### Calculated band gap, volume per atom and effective hole mass for crystals of space group Cm

Here is a table of 14 crystals of space group Cm with their band gap, volume per atom and effective hole mass, all calculated with PBE in VASP 6.6.1.

```
crystal        band gap (eV)  volume per atom (Å³)  hole mass (mₑ)
Na2LiC3N3O3            4.527                  13.9            2.56
AlGaIn4AsP5            0.617                  24.9            0.14
Al3In4BN8              0.709                  12.6            0.44
Al3GaAs3N              0.559                  19.5            0.22
Mg3ZnSe4               2.006                  26.1            0.45
Zn4SeS3                1.649                  21.0            0.34
Ga7InAs3P5             0.767                  22.6            0.13
Al4Ga3InAs2P6          1.262                  22.2            0.25
Al8As7P                1.478                  23.2            0.24
Cs3KSe6                0.687                  38.9            2.23
Ga3InN4                0.852                  12.8            0.30
Ge5Te4S                0.577                  26.8            0.26
AlIn3BP5               0.409                  21.7            0.20
AlB4SbAs4              0.606                  16.6            0.24
```

In this table there is no clear relation between the effective hole mass and the volume per atom. As is usual for PBE, the volumes here are probably slightly too large and the densities slightly too low.